Computed density and mean nearest-neighbour distance across crystals that contain arsenic

The table lists density and mean nearest-neighbour distance for 14 crystals that contain arsenic, calculated with PET-OMat-S in UPET. The mean atomic mass is not a calculated result. It follows from the formula.

```
crystal,structure,density (g/cm³),mean nearest-neighbour distance (Å),mean atomic mass (u)
TaNbAs2,Cm,9.9,2.6281,105.92
Zr4Co4Sb3As,P-43m,7.8,2.6033,86.74
BaFeAgAs2,I-4m2,6.4,2.7631,90.18
Ga2In2AsN3,R3m,6.1,2.1122,60.75
AlGa2In3Sb3As3,P31m,5.1,2.6509,91.74
Ga3AsPN,P3m1,4.9,2.1983,54.85
GaSbAs2,P-4m2,4.9,2.6025,85.33
Al2Ga2AsN3,P3m1,4.8,2.0137,38.79
AlGa2BAs4,Pm,4.7,2.2981,59.62
ScNb2AsS4,P-3m1,4.5,2.5070,54.24
Ga6AsP5,Pmm2,4.2,2.3910,54.01
CsMnAs,P4/nmm,4.1,2.8209,87.59
AlGa5As2P4,P3m1,4.1,2.3771,54.11
LiAsF6,R-3,3.2,1.8097,24.48
```

Sorting by density roughly sorts by mean atomic mass too: the higher the density, the higher the mean atomic mass, on the whole. Exceptions exist, among them Ga3AsPN and CsMnAs. The density of Ga3AsPN is higher (4.9 g/cm³ versus 4.1 g/cm³), while its mean atomic mass is lower (54.85 u versus 87.59 u). A larger volume per atom makes CsMnAs the less dense of the two. It amounts to 35.487 Å³, compared with 18.619 Å³ for Ga3AsPN. This more than offsets the heavier atoms, since density is mean atomic mass over volume per atom. Compare also Zr4Co4Sb3As with AlGa2In3Sb3As3: the higher density belongs to Zr4Co4Sb3As at 7.8 g/cm³, against 5.1 g/cm³ for AlGa2In3Sb3As3, yet Zr4Co4Sb3As has the lower mean atomic mass, 86.74 u against 91.74 u. AlGa2In3Sb3As3 has the heavier atoms but is still less dense than Zr4Co4Sb3As. Its atoms take up more room, 30.051 Å³ against 18.358 Å³. Density is mean atomic mass over volume per atom, so the larger volume accounts for the difference. At the top in density stands TaNbAs2 with 9.9 g/cm³, at the bottom LiAsF6 with 3.2 g/cm³.